The following table gives the volume per atom and density for 11 crystals of three elements. Every entry is the result of an rSCAN calculation performed with VASP.

```
crystal	structure	volume per atom (Å³)	density (g/cm³)
SrSi2Ge2	P-3m1	22.968	4.2
GaInN2	P-4m2	13.353	6.6
NaSbTe2	R-3m	31.811	5.2
MnBiO4	Cmcm	11.583	7.8
TiSbO3	P4mm	13.153	5.5
Sn5SeS4	I4/mmm	24.975	5.3
Ga3AlAs4	P-43m	22.882	4.9
IrWO5	Amm2	13.109	8.3
YHO2	Pnma	11.945	4.2
MgScAu2	Heusler	18.389	10.5
MgSiO3	Cmcm	8.058	4.1
```

The volume per atom gives little indication of the density here. The two do not appear to be related in any clear way. In g/cm³, the density is 1.6605 times the ratio of the mean atomic mass in u to the volume per atom in Å³. Of the crystals in the table, NaSbTe2 has the largest volume per atom, 31.811 Å³, and MgSiO3 the smallest, 8.058 Å³. The mean volume per atom is 11.570 Å³ for the 5 crystals that contain oxygen and 22.396 Å³ for all the others. Although the volume per atom of TiSbO3 (13.153 Å³) is close to that of IrWO5 (13.109 Å³), their densities differ markedly, at 5.5 g/cm³ and 8.3 g/cm³.